## The maximum atomic spin moment, density of states near the Fermi level, surface energy and work function of films that contain ruthenium from calculation

Each row of the table is one of 20 films that contain ruthenium. The columns give the maximum atomic spin moment, density of states near the Fermi level, surface energy and work function. All entries were obtained with PBEsol in Quantum ESPRESSO.

\begin{tabular}{lrrrrrr}
\hline
crystal & crystal structure & film & max. spin moment of an atom (μB) & DOS within 0.2 eV of the Fermi level (states/eV per atom) & surface energy (J/m²) & work function (eV) \\
\hline
CoRuSi2(001) & P2\_1 & 4.6 Å & 0.02 & 0.740 & 2.197 & 4.7 \\
CuRu3(111) & Cu3Au type & 4.3 Å & 0.29 & 1.358 & 2.011 & 5.2 \\
TiRuO4(010) & Cmmm & 13.2 Å & 0.49 & 0.542 & 0.653 & 5.6 \\
CoRuSiGe(100) & P2\_1 & 13.9 Å & 0.62 & 0.598 & 1.861 & 4.5 \\
NiCuRu(010) & Imm2 & 5.4 Å & 0.71 & 1.314 & 2.487 & 5.1 \\
NiCu3Ru(110) & I4mm & 7.1 Å & 0.90 & 1.097 & 2.295 & 4.9 \\
V2FeRu(110) & P4/mmm & 8.3 Å & 1.19 & 1.106 & 2.724 & 4.8 \\
Al4CoPtRu2(110) & P4/mmm & 4.2 Å & 1.25 & 1.065 & 2.339 & 4.8 \\
CoNiRu2(110) & Pmmm & 8.4 Å & 1.28 & 1.369 & 2.520 & 5.2 \\
AlCoNiRu(110) & F-43m & 8.1 Å & 1.56 & 1.262 & 2.302 & 4.7 \\
ScTaFeRu(110) & P4mm & 4.4 Å & 1.61 & 1.262 & 2.365 & 4.1 \\
CoRu(11-20) & R-3m & 6.5 Å & 1.64 & 1.406 & 2.972 & 4.6 \\
Co4Ru(001) & C2/m & 10.5 Å & 1.75 & 1.459 & 3.116 & 4.4 \\
Co2RhRu2(11-20) & R3m & 6.5 Å & 1.76 & 1.414 & 2.898 & 4.6 \\
CoIr2Ru(010) & Cm & 4.0 Å & 1.83 & 1.597 & 3.319 & 4.8 \\
Co3IrRu(110) & I4mm & 7.4 Å & 1.84 & 1.404 & 3.032 & 5.1 \\
Co2Rh2Ru(110) & I4/mmm & 3.7 Å & 1.94 & 1.476 & 2.851 & 5.0 \\
Fe2Ni3Ru(110) & P4/mmm & 3.5 Å & 2.90 & 1.264 & 2.700 & 4.8 \\
Mn2RuGe(100) & Ama2 & 6.1 Å & 3.04 & 1.019 & 2.322 & 4.7 \\
Mn2RuSi(110) & F-43m & 4.0 Å & 3.21 & 1.187 & 2.800 & 4.7 \\
\hline
\end{tabular}

Crystals with a larger maximum atomic spin moment mostly have a higher surface energy as well. Mn2RuGe(100) and CoRu(11-20) go against this tendency. Mn2RuGe(100) has the larger maximum atomic spin moment, 3.04 μB against 1.64 μB. Yet its surface energy is lower, 2.322 J/m² against 2.972 J/m². Split the table into the 3 crystals that contain copper and the others. The mean maximum atomic spin moment is 0.63 μB in the first group. It is 1.64 μB in the second.